### Computed values: elastic constant C13, volume per atom, minimum optical phonon frequency and transverse speed of sound of crystals that contain nitrogen

The table lists the elastic constant C13, volume per atom, minimum optical phonon frequency and transverse speed of sound of 9 crystals that contain nitrogen. All values were calculated with PBEsol in the unnamed plane-wave code.

```
crystal    structure  C13 (GPa)  volume per atom (Å³)  min. optical phonon at Γ (cm⁻¹)  transverse speed of sound (km/s)
ZrTi2NbN4        R3m     212.52                 10.22                            139.8                              5.02
Cd2SiGeN4        I-4     145.10                 12.32                            120.4                              3.53
Ti3NbCN3        P4mm     115.96                  9.77                            160.8                              5.65
Ta2VN3           P-6     146.51                 10.49                            151.4                              3.86
Hf2TaWN2        P4mm     126.52                 14.00                             69.5                              2.09
ZrHf2C2N       P-3m1     131.24                 12.16                            103.0                              4.17
NbMoN2      P6_3/mmc     202.06                 10.22                            142.0                              5.32
Sc5InN6        P-3m1     100.40                 11.38                             91.5                              5.28
TiNbCN        I4_1md     122.66                 10.22                            207.6                              5.49
```

In most pairs of crystals, the one with the higher minimum optical phonon frequency has the smaller volume per atom. Cd2SiGeN4 and Sc5InN6 break the tendency. With 120.4 cm⁻¹, the minimum optical phonon frequency of Cd2SiGeN4 is higher than the 91.5 cm⁻¹ of Sc5InN6. Its volume per atom, 12.32 Å³, is larger than the 11.38 Å³ of Sc5InN6. 3 crystals in the table contain titanium. Their mean minimum optical phonon frequency is 169.4 cm⁻¹. The others average 113.0 cm⁻¹.